Comparison of band gaps across crystals that contain caesium

The values of band gaps shown here for 12 crystals that contain caesium come from HSE06 calculations carried out in VASP. The mean atomic mass was worked out from the formula of each crystal, not from the calculations.

```
crystal    structure  band gap (eV)  mean atomic mass (u)
CsI         P6_3/mmc           4.66                129.91
CsI        rock salt           4.87                129.91
CsI      zinc blende           4.64                129.91
Cs2SnI6        Fm-3m           0.97                127.33
CsBr       rock salt           5.46                106.41
CsBr       CsCl type           5.59                106.41
CsBr     zinc blende           5.04                106.41
CsCl       rock salt           6.16                 84.18
CsCl     zinc blende           5.51                 84.18
CsCl             R3m           6.32                 84.18
CsH        CsCl type           3.58                 66.96
CsH        rock salt           3.25                 66.96
```

In this set, Cs2SnI6 has the smallest band gap, at 0.97 eV, and CsCl (R3m) the largest band gap, at 6.32 eV. Set against each other, the band gap and the mean atomic mass of these crystals show no clear connection.